Computed bulk modulus, shear modulus, elastic constant C11 and elastic constant C13 across crystals that contain aluminium

For each of 13 crystals that contain aluminium, the bulk modulus, shear modulus, elastic constant C11 and elastic constant C13 were calculated with MACE-MPA-0, using MACE, and are entered in the table.

```
crystal	bulk modulus (GPa)	shear modulus (GPa)	C11 (GPa)	C13 (GPa)
Sc5Al2N7 (R-3m)	213.86	146.0	424.8	87
TaAlC2 (P4/mmm)	220.91	118.0	409.5	128
ZrHfAl4C5 (R3m)	193.78	111.8	365.5	98
NbCrAlC (P6_3mc)	178.59	96.9	299.2	119
TaAlCoRu (P4mm)	222.63	96.4	348.1	156
ZrAlWC (P6_3mc)	153.71	83.8	262.1	105
YAlO3 (R3)	151.00	72.1	301.9	73
ZrAlNi2 (P6_3/mmc)	150.52	70.2	246.6	96
AlInCO (P6_3mc)	161.65	66.1	271.5	94
VAlC2 (P3m1)	156.81	56.9	290.4	81
YAlN2 (P-6m2)	131.29	55.7	174.0	82
Al5InSbN5 (P3m1)	106.63	40.7	234.2	71
AlIn2Sb2P (P3m1)	48.54	19.9	80.5	30
```

The highest elastic constant C11 in the table is that of Sc5Al2N7 (424.8 GPa), the lowest that of AlIn2Sb2P (80.5 GPa). Where the elastic constant C11 is higher, the shear modulus tends to be higher as well. Compare VAlC2 with ZrAlWC: VAlC2 has the higher elastic constant C11 (290.4 GPa against 262.1 GPa) but the lower shear modulus (56.9 GPa against 83.8 GPa). For the 3 entries that contain indium, the mean elastic constant C11 comes to 195.4 GPa, against 312.2 GPa for the others.